Crystals of space group P-6m2 that contain manganese compared by density and volume per atom

Values for density and volume per atom of 15 crystals of space group P-6m2 that contain manganese come from PBEsol calculations run in VASP. The mean atomic mass is not a computed result, it follows from the formula.

| crystal | density (g/cm³) | mean atomic mass (u) | volume per atom (Å³) |
|---|---|---|---|
| MnGa2SiO6 | 5.05 | 31.8 | 10.5 |
| MnGa2GeO6 | 5.58 | 36.3 | 10.8 |
| MnCN2 | 3.59 | 23.7 | 11.0 |
| MnGa2SnO6 | 5.95 | 40.9 | 11.4 |
| Mn4AlInC2 | 7.00 | 48.2 | 11.4 |
| MnGa2PbO6 | 6.81 | 49.8 | 12.1 |
| Mn3Fe3GeSn | 8.83 | 65.5 | 12.3 |
| ScTaMn4 | 9.53 | 74.3 | 12.9 |
| Mn3Pt2W3 | 16.74 | 138.3 | 13.7 |
| Mn3Fe3Pb2 | 11.05 | 93.3 | 14.0 |
| V3Mn3Sn2 | 8.18 | 69.4 | 14.1 |
| Mn2SeS | 5.77 | 55.2 | 15.9 |
| Mn2AlAs3 | 6.07 | 60.3 | 16.5 |
| La2Mn2I | 6.99 | 102.9 | 24.5 |
| MnZnTe2 | 5.57 | 93.9 | 28.0 |

Mn3Pt2W3 tops the table in density with 16.74 g/cm³, while MnCN2 sits at the bottom with 3.59 g/cm³. Where the density is higher, the mean atomic mass is mostly higher as well. Mn4AlInC2 and MnZnTe2 go against this: Mn4AlInC2 has the higher density (7.00 g/cm³ vs 5.57 g/cm³), yet its mean atomic mass is lower (48.2 u vs 93.9 u). MnZnTe2 is less dense than Mn4AlInC2 even though its atoms are heavier, because they take up more room: 28.0 Å³ per atom against 11.4 Å³. Density is mean atomic mass over volume per atom, so the larger volume outweighs the extra mass.